### Calculated density of states near the Fermi level and mean nearest-neighbour distance of crystals of space group P3m1

I used VASP 6.6.1 with PBEsol to calculate the density of states near the Fermi level and mean nearest-neighbour distance of 13 crystals of space group P3m1. The table collects the results. The column with the mean atomic mass is taken from the formula, not from the calculations.

```
crystal,DOS within 0.2 eV of the Fermi level (states/eV per atom),mean atomic mass (u),mean nearest-neighbour distance (Å)
Si5Ge2Sn,0.129,51,2.404
AgPt,0.712,151,2.769
TaSi2C3,0.397,46,1.937
NiPb2TeSe2,0.529,126,2.749
RuRe,0.752,144,2.662
TiCoNiSi6,0.253,37,2.316
PtRhRu2,1.220,125,2.644
CdSiTeC,0.281,70,2.113
AlPtIr,0.361,138,2.532
SnPb,0.455,163,3.058
HfWB,0.779,124,2.226
Ge4SnPb,0.128,103,2.568
AlCuRh,0.462,64,2.521
```

No crystal here has a mean nearest-neighbour distance above that of SnPb (3.058 Å) or below that of TaSi2C3 (1.937 Å). As a rule, the mean atomic mass and the mean nearest-neighbour distance rise together in this table, though not in every case. I note HfWB and AlCuRh as one departure from the rule. The mean atomic mass of HfWB (124 u) is higher than that of AlCuRh (64 u), and still its mean nearest-neighbour distance, 2.226 Å, is smaller than 2.521 Å.

Calculations of this kind do not show whether all of these crystals can be made, and some of them exist only on paper.